Crystals that contain selenium: calculated density of states near the Fermi level and formation energy

Calculations with PBEsol in VASP yielded the density of states near the Fermi level and formation energy of 8 crystals that contain selenium, which are listed below.

| crystal | structure | DOS within 0.2 eV of the Fermi level (states/eV per atom) | formation energy (eV/atom) |
|---|---|---|---|
| AuSbSe2 | R3m | 0.56 | -0.0745 |
| CdCuSe2 | R3m | 0.56 | -0.2623 |
| NiPb2TeSe2 | P3m1 | 0.53 | -0.2808 |
| CuSbSe2 | P3m1 | 0.50 | -0.0002 |
| SrCaSn2Se6 | Fm-3m | 0.49 | -0.6185 |
| ZrVSe4 | P4/mmm | 0.45 | -0.6883 |
| Zn2Sn2TeSe3 | P4/mmm | 0.23 | -0.3040 |
| Al4TeSeS2 | Fmm2 | 0.10 | -0.4263 |

There is a tendency for the density of states near the Fermi level to increase along with the formation energy: crystals with a higher formation energy mostly have a higher density of states near the Fermi level. An exception is CuSbSe2: its formation energy (-0.0002 eV/atom) is higher than that of CdCuSe2 (-0.2623 eV/atom), yet its density of states near the Fermi level (0.50 states/eV per atom) is lower than that of CdCuSe2 (0.56 states/eV per atom). The mean density of states near the Fermi level is 0.29 states/eV per atom for the 3 crystals that contain tellurium and 0.51 states/eV per atom for the rest of the set.